This page collects calculated minimum direct gap and electron affinity for 6 films that contain arsenic. The calculations were carried out in PySCF 2.15.1 at the WC level. Prior to these calculations, the structures were relaxed with r2SCAN.

```
crystal          crystal structure    film  minimum direct gap (eV)  electron affinity (eV)
AlTlAsP(11-20)                P3m1  12.3 Å                      0.6                   4.237
In3Sb2As(100)                I-4m2   9.0 Å                      0.6                   3.930
CdSnAs2(110)                 I-42d   8.7 Å                      0.8                   4.165
Al2SbAs(11-20)                 R3m   8.4 Å                      1.3                   4.095
InAs(110)              zinc blende   4.3 Å                      1.6                   3.466
Al2InAs3(11-20)               P3m1   4.1 Å                      2.0                   3.562
```

When the crystals are compared by minimum direct gap, those with the larger values are mostly found to have a smaller electron affinity. CdSnAs2(110) and In3Sb2As(100) go against this. Although the minimum direct gap of CdSnAs2(110) (0.8 eV) is larger than that of In3Sb2As(100) (0.6 eV), a larger electron affinity is obtained for CdSnAs2(110): 4.165 eV against 3.930 eV.